The following values of maximum gap near the Fermi level and change in volume per atom were calculated for 13 fluorine-doped crystals with PBE, using the unnamed code.

\begin{tabular}{lrrrr}
\hline
crystal & crystal structure & defect & max. gap near the Fermi level (eV) & change in volume (\%) \\
\hline
Ba2LaSbO6 & R-3 & F-doped, cell of 40 atoms & 2.19 & 1.7 \\
InHO2 & Pmn2\_1 & F-doped, cell of 32 atoms & 1.52 & 2.9 \\
La2O3 & P6/mmm & F-doped, cell of 30 atoms & 1.68 & 0.3 \\
TiSi2O6 & C2 & F-doped, cell of 36 atoms & 3.52 & 4.2 \\
TiO2 & Pnnm & F-doped, −1.5\% biaxial strain in the (100) plane, cell of 48 atoms & 2.01 & 0.4 \\
Nb2O5 & Pbam & F-doped, cell of 28 atoms & 2.64 & -0.5 \\
Mg4Zn3O7 & C2/m & F-doped, cell of 42 atoms & 1.80 & 2.3 \\
BaBe3O4 & P-62c & F-doped, cell of 64 atoms & 3.54 & 0.5 \\
Ta2O5 & Cmmm & F-doped, +1.5\% biaxial strain in the (001) plane, cell of 28 atoms & 2.36 & -0.2 \\
SiO2 & I-42d & F-doped, cell of 24 atoms & 4.93 & 3.6 \\
SnSiO4 & C222\_1 & F-doped, cell of 24 atoms & 1.81 & 5.5 \\
MnO & R-3m & F-doped, +4.5\% biaxial strain in the (0001) plane, cell of 32 atoms & 0.53 & 0.8 \\
ZrHf3O8 & P2/m & F-doped, cell of 24 atoms & 3.32 & 1.4 \\
\hline
\end{tabular}

The largest change in volume per atom in the table belongs to F-doped SnSiO4, at 5.5 %. The smallest change in volume per atom belongs to F-doped Nb2O5, at -0.5 %. The change in volume per atom and the maximum gap near the Fermi level show no clear relation in this table. Crystals that contain silicon, 3 in number, average a change in volume per atom of 4.4 %. The rest average 1.0 %.